Calculations with PET-OMAD-S in UPET were made for 13 point defects in crystals that contain hafnium, and the maximum shift of a host atom, defect formation energy and outward shift of the neighbours obtained from them are listed below.

| crystal | crystal structure | defect | max. shift of a host atom (Å) | defect formation energy (eV) | mean outward shift of neighbours (Å) |
|---|---|---|---|---|---|
| Zr2Hf2N3 | R3m | Zr vacancy (site 2 of 2), cell of 27 atoms | 0.112 | 4.550 | 0.095 |
| ZrHfTi2N4 | C2/m | Zr vacancy, cell of 31 atoms | 0.102 | 2.808 | 0.039 |
| Hf2Ti2NbN5 | R3m | Ti vacancy (site 2 of 2), cell of 39 atoms | 0.131 | 2.751 | 0.058 |
| ZrHf4NbN6 | P3m1 | Hf vacancy (site 4 of 4), cell of 35 atoms | 0.197 | 2.529 | 0.102 |
| Hf3As2S3 | P-62m | S vacancy, cell of 23 atoms | 0.182 | 2.343 | 0.148 |
| HfMoN2 | P-6m2 | N vacancy (next to 3 Hf and 2 Mo), cell of 31 atoms | 0.136 | 2.323 | −0.080 |
| HfTaN2 | P-6m2 | Ta vacancy, cell of 35 atoms | 0.124 | 2.256 | 0.109 |
| LiHf2InRh4 | R-3m | Rh vacancy (next to 4 Hf, 1 In, 3 Li and 6 Rh), cell of 31 atoms | 0.118 | 2.242 | −0.013 |
| ZrHf | WC type | Hf vacancy, cell of 35 atoms | 0.038 | 2.190 | −0.005 |
| HfTi2CN2 | P3m1 | C vacancy, cell of 23 atoms | 0.091 | 1.544 | 0.066 |
| ZrHfTa2Si4 | Pmm2 | Ta-on-Zr antisite, cell of 32 atoms | 0.073 | 0.339 | −0.038 |
| HfTiN2 | P4/mmm | Ti-on-Hf antisite, cell of 32 atoms | 0.053 | −0.039 | −0.024 |
| Zr2HfTiN4 | P4/mmm | Hf-on-Ti antisite, cell of 32 atoms | 0.025 | −0.247 | 0.012 |

Crystals with a higher defect formation energy tended to have a larger maximum shift of a host atom as well. One exception was the Zr vacancy in Zr2Hf2N3: its defect formation energy was higher than that of the S vacancy in Hf3As2S3 (4.550 eV against 2.343 eV), yet its maximum shift of a host atom, 0.112 Å, was smaller than the 0.182 Å of the S vacancy in Hf3As2S3. The defect energies referred to neutral defects and to atoms exchanged with the pure elements.